The table lists the maximum atomic spin moment and maximum gap near the Fermi level of 6 point defects in crystals that contain zirconium, calculated with optB88-vdW in SIESTA 5.4.2. Before these calculations, the structures had been relaxed with a different method, r2SCAN.

```
crystal        crystal structure                               defect  max. spin moment of an atom (μB)  max. gap near the Fermi level (eV)
ZrMnO3                       R3c  Zr-on-Mn antisite, cell of 40 atoms                              4.40                               1.124
ZrMnF6                     Fm-3m         Mn vacancy, cell of 31 atoms                              3.97                               1.704
Ba4Zr2HfTiO12               I4mm                              4.17% N                              0.74                               1.697
ZrTiPb2O6                   Pmm2                              8.33% F                              0.70                               2.322
SrZrO3                      Pnma           In-doped, cell of 40 atoms                              0.09                               3.723
ZrSiO4                    I4_1/a           In-doped, cell of 60 atoms                              0.08                               4.081
```

The maximum gap near the Fermi level ranges from 1.124 eV for the Zr-on-Mn antisite in ZrMnO3 to 4.081 eV for In-doped ZrSiO4. There is a general tendency for the maximum atomic spin moment to be smaller where the maximum gap near the Fermi level is larger.

The Mn vacancy in ZrMnF6 and Ba4Zr2HfTiO12 with 4.17% N run against this tendency. Although the maximum gap near the Fermi level of the Mn vacancy in ZrMnF6 is larger, 1.704 eV as against 1.697 eV, its maximum atomic spin moment (3.97 μB) is larger than that of Ba4Zr2HfTiO12 with 4.17% N (0.74 μB). Similar maximum gaps near the Fermi level do not imply similar maximum atomic spin moments. The Mn vacancy in ZrMnF6 has a maximum gap near the Fermi level of 1.704 eV and Ba4Zr2HfTiO12 with 4.17% N one of 1.697 eV, yet their maximum atomic spin moments are 3.97 μB and 0.74 μB.